The maximum shift of a host atom and gap between filled and empty levels of 12 point defects in crystals that contain magnesium are given below. These values come from calculations with PBEsol in the unnamed plane-wave code.

\begin{tabular}{lrrrr}
\hline
crystal & crystal structure & defect & max. shift of a host atom (Å) & gap between filled and empty levels (eV) \\
\hline
Mg2Zn3CdO6 & R3 & Zn vacancy, cell of 23 atoms & 0.774 & 0.0 \\
MgPbTeSe & R3m & Te-on-Mg antisite, cell of 28 atoms & 0.602 & 0.3 \\
Mg2SnPbSe4 & Pmm2 & Se vacancy (site 1 of 4), cell of 31 atoms & 0.452 & 0.3 \\
NaMgBO3 & C2/c & Mg-on-Na antisite, cell of 36 atoms & 0.329 & 0.0 \\
Mg2Cd3Te3Se2 & Cm & Mg vacancy (next to 3 Se and 1 Te), cell of 29 atoms & 0.305 & 0.0 \\
MgZn2Cd2Te5 & R3m & Zn vacancy (site 1 of 2), cell of 29 atoms & 0.289 & 0.0 \\
Mg2VGaP4 & I-4 & V-on-Mg antisite (site 1 of 2), cell of 32 atoms & 0.227 & 0.0 \\
Mg4SiGeO8 & I-4 & O vacancy (next to 1 Si), cell of 27 atoms & 0.160 & 2.6 \\
Mg3Zn2O5 & R-3m & O vacancy (next to 3 Mg and 3 Zn), cell of 39 atoms & 0.122 & 1.3 \\
MgCdSeS & Pmm2 & S-on-Se antisite, cell of 32 atoms & 0.099 & 1.6 \\
MgH2 & rutile & H vacancy, cell of 47 atoms & 0.031 & 0.5 \\
MgZnO2 & P-4m2 & Zn-on-Mg antisite, cell of 32 atoms & 0.018 & 1.7 \\
\hline
\end{tabular}

Compare any two crystals in the table. In most cases, the one with the larger maximum shift of a host atom has the smaller gap between filled and empty levels. The Te-on-Mg antisite in MgPbTeSe and the Zn vacancy in MgZn2Cd2Te5 run against this tendency. Although the Te-on-Mg antisite in MgPbTeSe has the larger maximum shift of a host atom (0.602 Å, compared with 0.289 Å for the Zn vacancy in MgZn2Cd2Te5), its gap between filled and empty levels of 0.3 eV is larger than the 0.0 eV of the Zn vacancy in MgZn2Cd2Te5. Look at the column for the maximum shift of a host atom. Its largest entry, 0.774 Å, is that of the Zn vacancy in Mg2Zn3CdO6. Its smallest entry, 0.018 Å, is that of the Zn-on-Mg antisite in MgZnO2.